### Debye temperature, estimated Vickers hardness and formation energy in a set of crystals of space group P3m1

The following table gives the Debye temperature, estimated Vickers hardness and formation energy for 13 crystals of space group P3m1. The values are results of PET-OMAD-S calculations run in UPET.

```
crystal      elastic Debye temperature (K)  estimated Vickers hardness (GPa)  formation energy (eV/atom)
Al3Sb2As                            296.02                               4.4                     -0.1927
GaInBAs3                            292.93                               4.9                      0.0799
Al2BSb2As                           319.11                               5.2                      0.0631
Ga3As2P                             330.73                               5.8                     -0.3301
Al2B6AsP7                           673.44                              11.2                     -0.2241
AlBSbP                              425.55                               7.4                     -0.0675
Ga2In4As3P3                         274.18                               4.5                     -0.2235
GaInBSb3                            229.54                               3.7                      0.2493
Si2Ge3Sn                            305.50                               4.9                      0.0730
Ga6Sb2AsP3                          307.63                               5.2                     -0.2399
GaInAs2                             261.76                               4.4                     -0.2245
GaInN2                              447.19                              10.1                     -0.2402
In2AsP                              253.23                               4.1                     -0.1917
```

In general, the Debye temperature is higher where the estimated Vickers hardness is higher. A counterexample is provided by Ga2In4As3P3 and Al3Sb2As. The former has the higher estimated Vickers hardness, 4.5 GPa as opposed to 4.4 GPa, but the lower Debye temperature, 274.18 K as opposed to 296.02 K. Of all crystals listed, Al2B6AsP7 shows the highest Debye temperature (673.44 K). At the other end of the range stands GaInBSb3, with 229.54 K. Averaged over the 4 crystals that contain aluminium, the Debye temperature is 428.53 K. The average for the other crystals is 300.30 K.